Table of mean nearest-neighbour distance and formation energy for crystals that contain tungsten

For 8 crystals that contain tungsten I computed the mean nearest-neighbour distance and formation energy using PBEsol as implemented in GPAW 26.7.0. The values are collected below.

```
crystal       structure  mean nearest-neighbour distance (Å)  formation energy (eV/atom)
HfWO5              Pmma                                1.915                       −2.65
Re2WMoO12          P4mm                                1.835                       −1.89
WTeO6             Fm-3m                                1.889                       −1.52
VWC2               Pmm2                                2.140                       −0.16
MnWSi2             Amm2                                2.391                       −0.13
Nb2W5              C2/m                                2.745                       −0.07
TaNbW6Si6Ge2       Fmm2                                2.608                        0.01
NbW2          CdI2 type                                2.712                        0.39
```

The formation energy ranges from −2.65 eV/atom for HfWO5 to 0.39 eV/atom for NbW2. Crystals with a larger mean nearest-neighbour distance mostly have a higher formation energy as well, though not without exceptions. HfWO5 does not fit this: its mean nearest-neighbour distance is larger than that of Re2WMoO12 (1.915 Å against 1.835 Å), yet its formation energy is lower (−2.65 eV/atom against −1.89 eV/atom).